Calculated change in volume per atom, maximum gap near the Fermi level and distance to the site's neighbours: sulfur-doped crystals

The table below collects the change in volume per atom, maximum gap near the Fermi level and distance to the site's neighbours for 10 sulfur-doped crystals, computed with r2SCAN in VASP.

| crystal | crystal structure | defect | change in volume (%) | max. gap near the Fermi level (eV) | mean distance to neighbours (Å) |
|---|---|---|---|---|---|
| BP | zinc blende | S-doped, cell of 32 atoms | -0.16 | 1.45 | 1.9918 |
| CuBr | zinc blende | S-doped, cell of 32 atoms | -1.35 | 1.00 | 2.1623 |
| Si3Ge3N8 | R-3m | S-doped, cell of 28 atoms | 5.13 | 1.17 | 2.2140 |
| Tl3AsSe3 | R3m | S-doped, cell of 28 atoms | -0.58 | 1.02 | 2.2395 |
| Al6P5N | P31m | S-doped, cell of 36 atoms | -0.10 | 2.01 | 2.3964 |
| Al2AsP | P3m1 | S-doped, cell of 48 atoms | -0.34 | 1.34 | 2.4530 |
| YSc2N3 | P2/m | S-doped, cell of 24 atoms | 3.84 | 0.37 | 2.4958 |
| K3Ag3As2 | R-3m | S-doped, cell of 32 atoms | -0.68 | 1.38 | 2.5187 |
| PbSe | rock salt | S-doped, cell of 32 atoms | -0.60 | 0.64 | 3.0382 |
| BaClF | P4/nmm | S-doped, cell of 24 atoms | 0.61 | 3.70 | 3.2899 |

There is no obvious connection in this table between the maximum gap near the Fermi level of a crystal and its change in volume per atom. Nothing in the table has a maximum gap near the Fermi level above that of S-doped BaClF, 3.70 eV, or below that of S-doped YSc2N3, 0.37 eV.